Point defects in crystals that contain oxygen compared by maximum gap near the Fermi level and maximum atomic spin moment

Calculated with LDA in Quantum ESPRESSO 7.5, the maximum gap near the Fermi level and maximum atomic spin moment of 14 point defects in crystals that contain oxygen are collected in the table below. All geometries come from an earlier relaxation with r2SCAN.

```
crystal,crystal structure,defect,max. gap near the Fermi level (eV),max. spin moment of an atom (μB)
Y2TaNbO8,C2,"Nb-on-Y antisite (site 2 of 2), cell of 24 atoms",2.89,0.9
ZrHfO4,Pc,"La-doped, cell of 24 atoms",3.77,0.4
LiBO2,P2_1/c,"N-doped, cell of 32 atoms",3.55,0.4
Mg14Ge5O24,Pbam,"Mg vacancy (site 6 of 6), cell of 85 atoms",3.34,0.4
Ga2O3,R-3c,8.33% As,0.62,0.3
K3NbO8,I-42m,16.7% Ca,2.72,0.2
YAl3O6,R3,8.33% Ge,2.95,0.2
SiO2,P3_221,16.7% Sb,2.89,0.2
LiO,P6_3/mmc,"Mg-doped, cell of 32 atoms",1.39,0.1
Ba2LaNbO6,I4/m,"Ba-on-La antisite, cell of 40 atoms",3.15,0.1
ScTaO4,P2/c,"Hf-doped, cell of 24 atoms",4.01,0.1
ScAlO3,R3c,"Sn-doped, cell of 40 atoms",3.32,0.1
CaAs2O6,P-31m,"Sn-doped, cell of 27 atoms",3.41,0.1
Ba2H3NO6,P-62m,"K-doped, cell of 24 atoms",2.90,0.1
```

In this set, knowing the maximum gap near the Fermi level of a crystal says little about its maximum atomic spin moment.